## Calculated shear modulus and Debye temperature of crystals of two elements

The table below lists shear modulus and Debye temperature for 10 crystals of two elements. All values were calculated at the PBEsol+D3(BJ) level with SIESTA 5.4.2.

```
crystal             shear modulus (GPa)  elastic Debye temperature (K)
HgTe (zinc blende)                   13                            135
SiC (wurtzite)                      185                           1141
CuCl (rock salt)                     12                            200
SiO2 (rutile)                       209                           1162
GeO2 (rutile)                        65                            519
GaAs (Pa-3)                          45                            336
Al2O3 (R-3c)                        159                           1020
CdTe (wurtzite)                      12                            146
In2O3 (R-3c)                         61                            415
HgTe (wurtzite)                      11                            120
```

Crystals with a higher shear modulus tend to have a higher Debye temperature as well, though not in every case. HgTe (zinc blende) and CuCl do not follow this tendency. HgTe (zinc blende) has the higher shear modulus (13 GPa against 12 GPa), but its Debye temperature (135 K) is lower than that of CuCl (200 K).